The table covers 8 oxygen vacancies in crystals that contain oxygen. Each row gives the outward shift of the neighbours, density of states near the Fermi level and defect formation energy as calculated with LDA in the unnamed code.

```
crystal    crystal structure                                               defect  mean outward shift of neighbours (Å)  DOS within 0.4 eV of the Fermi level (states/eV per atom)  defect formation energy (eV)
Y2Ru2O7                Fd-3m            O vacancy (next to 4 Y), cell of 43 atoms                                 0.063                                                       0.70                          6.49
TiIrO4                  Cmmm  O vacancy (next to 1 Ir and 2 Ti), cell of 23 atoms                                -0.051                                                       0.43                          4.28
Ba2IrO4               I4/mmm           O vacancy (next to 2 Ir), cell of 34 atoms                                -0.153                                                       0.49                          3.66
Ti2NbWO8                  Pm            O vacancy (site 3 of 8), cell of 23 atoms                                 0.047                                                       0.49                          6.21
Sr2TiNbO6             P4/mmm           O vacancy (next to 2 Ti), cell of 29 atoms                                 0.060                                                       0.31                          6.47
CoO                     R-3m                          O vacancy, cell of 27 atoms                                -0.135                                                       0.88                          2.73
BaTaNb2O6               Amm2  O vacancy (next to 2 Nb and 2 Ta), cell of 29 atoms                                 0.021                                                       0.34                          5.51
Ti2NbVO8                Cmm2            O vacancy (site 2 of 4), cell of 23 atoms                                 0.334                                                       0.47                          5.28
```

Of all entries, the O vacancy in Y2Ru2O7 has the highest defect formation energy (6.49 eV), while the defect formation energy of the O vacancy in CoO is lowest (2.73 eV). There is a tendency for the defect formation energy to be higher where the outward shift of the neighbours is larger. The trend breaks for the O vacancy in Ti2NbVO8 and the O vacancy in Ti2NbWO8. Although the O vacancy in Ti2NbVO8 has the larger outward shift of the neighbours of the two (0.334 Å and 0.047 Å), its defect formation energy is lower, at 5.28 eV against 6.21 eV. Of these crystals, 4 contain niobium. Their mean defect formation energy is 5.87 eV, while the others have a mean of 4.29 eV.

These are neutral defects, and the energies assume exchange of atoms with the pure elements.